Calculations with PBEsol in VASP 6.6.1 provided the surface energy and density of states near the Fermi level of the 16 films that contain silicon collected in the following table.

```
crystal	crystal structure	film	surface energy (J/m²)	DOS within 0.2 eV of the Fermi level (states/eV per atom)
Si3C(100)	Pmn2_1	8.4 Å	1.3	0.174
PtIrSiGe(010)	Pmc2_1	18.2 Å	2.1	0.188
Si5Ge3C2(100)	I-4m2	7.2 Å	1.1	0.198
Ni2Pd3PtSi3(010)	Amm2	21.1 Å	2.1	0.262
SnGeSiC(11-20)	P3m1	5.6 Å	1.1	0.326
NiPtSi2(010)	Pmc2_1	17.3 Å	2.3	0.429
ZrHfSi2(100)	P2_1/c	12.2 Å	2.2	0.471
BaSi2(11-20)	P6/mmm	6.1 Å	0.6	0.473
HfTiSiGe(010)	P2_1/m	5.5 Å	1.9	0.490
WMo2Si6(001)	Immm	9.6 Å	2.9	0.493
Re2Si(110)	I4/mmm	10.3 Å	2.9	0.629
Ni2Si(100)	Pnma	7.4 Å	2.1	0.638
Mo2Si3Ge(010)	Amm2	4.6 Å	2.2	0.684
V3Co2RuSi3(100)	Imm2	3.9 Å	2.1	1.127
CaAlSi(11-20)	P-6m2	4.2 Å	1.2	1.165
LaFeSi(100)	P4/nmm	8.1 Å	1.5	1.284
```

In the present set, the density of states near the Fermi level offers no clear indication of the surface energy. For HfTiSiGe(010) the density of states near the Fermi level is 0.490 states/eV per atom and for WMo2Si6(001) it is 0.493 states/eV per atom, almost the same value, while the surface energy amounts to 1.9 J/m² for the former and 2.9 J/m² for the latter. On average, the surface energy is 1.2 J/m² for the 3 crystals that contain carbon and 2.0 J/m² for the others.